## Computed ionisation energy, electron affinity and band gap of single layers that contain sulfur

We compute the ionisation energy, electron affinity and band gap of 19 single layers that contain sulfur with PBE, using CP2K, and collect the results in the table. The structures come from a prior relaxation with PBEsol.

```
crystal      ionisation energy (eV)  electron affinity (eV)  band gap (eV)
Li3Ga2InS6                    6.936                    4.46           2.48
ZrS2                          6.594                    5.50           1.10
HfSnSeS3                      6.485                    6.40           0.00
Zr3SeS5                       6.371                    5.41           0.96
Sn2SeS3                       6.274                    5.35           0.93
In4Se5S                       6.206                    5.73           0.47
Sc6Te2Se3S4                   6.168                    4.94           1.23
Al6Se5S                       5.954                    3.88           2.07
Zr3Se4S2                      5.896                    5.32           0.58
WMo2S6                        5.851                    4.10           1.75
Hf3SnSe7S                     5.838                    5.61           0.23
WMoS4                         5.826                    4.00           1.83
Al4Te2SeS                     5.714                    4.03           1.68
HfTiSe2S2                     5.571                    5.53           0.00
NbSeSBr2                      5.252                    3.78           1.47
NbSeSI2                       5.037                    3.65           1.38
Bi6Te6SeS2                    4.692                    3.70           0.99
Bi2Te2S                       4.692                    3.67           1.02
Bi6Te6Se2S                    4.690                    3.73           0.96
```

A higher ionisation energy tends to go with a larger electron affinity in this set. An exception is Li3Ga2InS6, whose ionisation energy of 6.936 eV is higher than that of Hf3SnSe7S (5.838 eV), while its electron affinity, 4.46 eV, is smaller than that of Hf3SnSe7S, 5.61 eV.